Collected below are the change in volume per atom and distance to the site's neighbours of 6 iridium-doped crystals, obtained from PET-OMAD-S calculations carried out with UPET 0.3.1.

```
crystal  crystal structure                      defect  change in volume (%)  mean distance to neighbours (Å)
Ag                     fcc  Ir-doped, cell of 27 atoms                 -0.75                             2.84
BaSi2                 Pnma  Ir-doped, cell of 24 atoms                 -0.49                             2.46
Pt                     fcc  Ir-doped, cell of 27 atoms                 -0.28                             2.75
In2Pt         antifluorite  Ir-doped, cell of 24 atoms                 -0.20                             2.73
RuO2              P4_2/mnm  Ir-doped, cell of 24 atoms                  0.28                             1.97
NiSi3P4              I-42m  Ir-doped, cell of 32 atoms                  1.14                             2.24
```

Within this set, Ir-doped NiSi3P4 shows the largest change in volume per atom and Ir-doped Ag the smallest. Where the distance to the site's neighbours is larger, the change in volume per atom is usually smaller. A comparison of Ir-doped Pt with Ir-doped BaSi2 runs the other way. With 2.75 Å against 2.46 Å, the distance to the site's neighbours of Ir-doped Pt is larger, while its change in volume per atom, -0.28 % against -0.49 %, is larger.